The numbers in this table are calculated, not measured: lattice parameter a and density of states near the Fermi level for 8 crystals of space group Cmmm that contain sulfur, from PBE runs in SIESTA 5.4.2. For the mean atomic mass, the formula is all we need, so it isn't a result of the calculations.

| crystal | a (Å) | mean atomic mass (u) | DOS within 0.2 eV of the Fermi level (states/eV per atom) |
|---|---|---|---|
| TiMoS4 | 8.2821 | 45.3 | 0.733 |
| ZrMoS4 | 8.5371 | 52.6 | 0.779 |
| NbMoS4 | 8.4272 | 52.8 | 0.706 |
| MoSnS4 | 8.1890 | 57.1 | 0.565 |
| RuSnS4 | 8.1412 | 58.0 | 0.626 |
| HfMoS4 | 8.4798 | 67.1 | 0.788 |
| PtRuS4 | 7.6685 | 70.7 | 0.944 |
| WSO | 6.9559 | 77.3 | 0.388 |

There is a general tendency for a larger lattice parameter a to come with a lower mean atomic mass. Not every pair follows it. For HfMoS4 the lattice parameter a is 8.4798 Å and for TiMoS4 it is 8.2821 Å, but the mean atomic mass of HfMoS4 (67.1 u) is higher than that of TiMoS4 (45.3 u). NbMoS4 and HfMoS4 sit side by side in lattice parameter a, at 8.4272 Å and 8.4798 Å, but come apart in mean atomic mass, at 52.8 u and 67.1 u.